The outward shift of the neighbours and defect formation energy of 16 point defects in crystals that contain manganese in this table come from PET-OMat-S calculations in UPET 0.3.1.

```
crystal,crystal structure,defect,mean outward shift of neighbours (Å),defect formation energy (eV)
MnFe2Co6Si3,I4/mmm,"Mn-on-Co antisite (next to 2 Fe, 2 Mn and 4 Si), cell of 24 atoms",0.0,0.1
Lu2MnS4,spinel,"Lu vacancy, cell of 27 atoms",0.1,7.9
BaMn2As2,I4/mmm,"As vacancy, cell of 24 atoms",-0.1,3.0
MnFeNiPt,P4mm,"Ni vacancy, cell of 31 atoms",0.0,1.6
MnPt3,Cu3Au type,"Pt vacancy, cell of 31 atoms",0.0,1.2
Mn5Pt2Re,P4/mmm,"Pt vacancy (next to 12 Mn), cell of 31 atoms",0.0,3.3
MnRu3,P6_3/mmc,"Ru-on-Mn antisite, cell of 24 atoms",0.0,0.1
Na4MnSN2,P4/mmm,"Na vacancy (10-fold site), cell of 31 atoms",-1.2,0.1
MnFe3,P4/mmm,"Fe-on-Mn antisite, cell of 32 atoms",0.0,0.1
MnNi2Si,Heusler,"Mn vacancy, cell of 31 atoms",-0.1,0.7
MnSe,R-3m,"Mn-on-Se antisite, cell of 28 atoms",-0.3,4.2
TaMnB4,R3m,"Ta-on-Mn antisite, +1% biaxial strain in the (0001) plane, cell of 24 atoms",0.1,0.2
MnGaCo2,Heusler,"Mn-on-Ga antisite, cell of 32 atoms",0.0,1.0
CeMn2Ge2,I4/mmm,"Ce-on-Mn antisite, cell of 25 atoms",0.3,2.0
MnNi,CsCl type,"Mn vacancy, cell of 31 atoms",0.0,1.4
MnAuSn,half-Heusler,"Mn vacancy, cell of 23 atoms",0.0,0.5
```

Between the outward shift of the neighbours and the defect formation energy of these crystals no clear connection appears.

The defects carry no charge. Atoms removed or added are exchanged with the pure elements.